## Crystals that contain gallium: density, volume per atom and minimum direct gap

We calculated density, volume per atom and minimum direct gap for 11 crystals that contain gallium with PBEsol, using VASP 6.6.1. The table gives the results.

| crystal | structure | density (g/cm³) | volume per atom (Å³) | minimum direct gap (eV) |
|---|---|---|---|---|
| Ga3BP4 | R3m | 4.0 | 17.9 | 0.7 |
| Al2GaInP4 | Pm | 3.5 | 21.5 | 1.4 |
| YAl2GaN4 | Pmm2 | 5.4 | 10.3 | 0.7 |
| ScGaBN3 | Cm | 4.6 | 10.1 | 1.9 |
| Al3Ga2In2As7 | I-4m2 | 4.8 | 24.3 | 0.7 |
| GaAl3N4 | Cc | 4.0 | 10.7 | 3.2 |
| RbGaH8N4 | P4/n | 2.7 | 9.8 | 3.2 |
| YSc6GaN8 | C2 | 4.9 | 11.4 | 0.2 |
| Sc4GaN5 | R3m | 3.9 | 13.7 | 2.5 |
| AlGaIn2N4 | R3m | 6.0 | 13.2 | 0.3 |
| Al5GaSb6 | P-4m2 | 4.4 | 29.2 | 0.9 |

A higher density generally goes with a smaller minimum direct gap in this set. ScGaBN3 departs from this. Its density is higher than that of Ga3BP4 (4.6 g/cm³ against 4.0 g/cm³), yet its minimum direct gap is larger (1.9 eV against 0.7 eV). The density is higher for GaAl3N4 (4.0 g/cm³) than for Al2GaInP4 (3.5 g/cm³), but the minimum direct gap is larger for GaAl3N4 (3.2 eV) than for Al2GaInP4 (1.4 eV), so this pair is another exception.